Band gap and effective hole mass of crystals that contain molybdenum

The table below lists the band gap and effective hole mass of 12 crystals that contain molybdenum, calculated with LDA in SIESTA. The underlying structures are those obtained from an earlier relaxation with rev-vdW-DF2. The column for mean atomic mass requires no calculation, since it is determined by the chemical formula.

| crystal | structure | mean atomic mass (u) | band gap (eV) | hole mass (mₑ) |
|---|---|---|---|---|
| MoO3 | Pnma | 35.99 | 1.6 | 1.6 |
| WMo3O12 | Pm | 41.48 | 1.2 | 1.7 |
| WMoO6 | P2_1/m | 46.97 | 0.9 | 1.7 |
| MoS3 | Pnma | 48.03 | 0.6 | 0.9 |
| WMo3O8 | P-6m2 | 49.97 | 0.5 | 0.5 |
| WMoTe2S2 | P3m1 | 99.85 | 0.4 | 0.9 |
| W3MoTeSe7 | P3m1 | 110.66 | 0.7 | 1.4 |
| W2Mo2Te3Se5 | P3m1 | 111.44 | 0.5 | 1.3 |
| MoTe2 | P6_3/mmc | 117.05 | 0.7 | 1.4 |
| W3MoTe4Se4 | Pm | 122.81 | 0.8 | 1.2 |
| WMo3Te8 | Pmm2 | 124.37 | 0.7 | 1.4 |
| WMoTe4 | C2/m | 131.70 | 0.8 | 1.3 |

The data suggest that effective hole mass and band gap are linked, in the sense that a larger band gap is mostly found together with a larger effective hole mass. A counterexample is provided by W3MoTeSe7 and W3MoTe4Se4. The former has the larger effective hole mass, 1.4 mₑ as opposed to 1.2 mₑ, but the smaller band gap, 0.7 eV as opposed to 0.8 eV. Of all crystals listed, MoO3 shows the largest band gap (1.6 eV). At the other end of the range stands WMoTe2S2, with 0.4 eV.